## Calculated band gap, lattice parameter c and volume per atom of crystals of space group I-42d

Below are 6 crystals of space group I-42d with their band gap, lattice parameter c and volume per atom. We computed them with TM, using VASP 6.6.1.

```
crystal	band gap (eV)	c (Å)	volume per atom (Å³)
SiS2	3.007	8.56	21.31
ZnGeP2	1.185	10.66	19.63
GaCuSe2	0.444	11.05	21.53
InAuS2	0.000	11.41	23.89
GaAgTe2	0.649	11.97	29.97
ZnGeSb2	0.195	12.08	27.85
```

Of all crystals here, GaAgTe2 has the largest volume per atom (29.97 Å³) and ZnGeP2 the smallest volume per atom (19.63 Å³). Where the volume per atom is larger, the lattice parameter c is usually larger too. Compare SiS2 and ZnGeP2. SiS2 has a larger volume per atom (21.31 Å³, against 19.63 Å³ for ZnGeP2), but a smaller lattice parameter c (8.56 Å, against 10.66 Å).